# Calculated formation energy, elastic constant C11 and elastic constant C12 for crystals of space group P6_3/mmc

Below, the formation energy, elastic constant C11 and elastic constant C12 of 8 crystals of space group P6_3/mmc are shown. These values were obtained from PET-OMat-S calculations in UPET.

| crystal | formation energy (eV/atom) | C11 (GPa) | C12 (GPa) |
|---|---|---|---|
| Ba3AgN | −0.3231 | 31 | 16.3 |
| SrRhAs | −0.7954 | 131 | 87.5 |
| MgSc2N | −0.9949 | 161 | 57.7 |
| NiPtGe | −0.2505 | 168 | 299.2 |
| Ni3Pd | 0.0461 | 282 | 150.8 |
| Ti2TaAlC2 | −0.7812 | 341 | 89.2 |
| Nb2RuC | −0.3156 | 380 | 141.8 |
| RuMoN2 | −0.0128 | 469 | 216.2 |

The formation energy ranges from −0.9949 eV/atom for MgSc2N to 0.0461 eV/atom for Ni3Pd. Crystals with a higher elastic constant C12 mostly have a higher formation energy as well. This is a tendency, not a strict rule. Against this tendency, the formation energy of SrRhAs (−0.7954 eV/atom) is lower than that of Ba3AgN (−0.3231 eV/atom), although SrRhAs has a higher elastic constant C12 (87.5 GPa against 16.3 GPa).